Calculated band gap, effective hole mass and density are given below for 7 crystals that contain calcium. All values were obtained with PBE using Quantum ESPRESSO 7.5.

```
crystal    structure  band gap (eV)  hole mass (mₑ)  density (g/cm³)
CaClF       P6_3/mmc          5.546            1.40            2.799
Ca2ZrTiO6      Fm-3m          2.471            1.26            4.064
CaTiO3           R3m          2.476            1.31            3.799
Ca2Pt3O8        R-3m          1.008            3.08            7.465
Ca2PbCl6       P-3m1          3.983            1.33            3.444
CaMg2Bi2       P-3m1          0.432            0.08            5.498
CaH2            Pnma          2.995            1.81            1.962
```

In terms of band gap, CaClF comes top with 5.546 eV and CaMg2Bi2 bottom with 0.432 eV. Where the band gap is larger, the density is usually lower, although the relation is not strict. CaClF and CaH2 run against this trend. The band gap of CaClF is larger (5.546 eV versus 2.995 eV), while its density is higher (2.799 g/cm³ versus 1.962 g/cm³).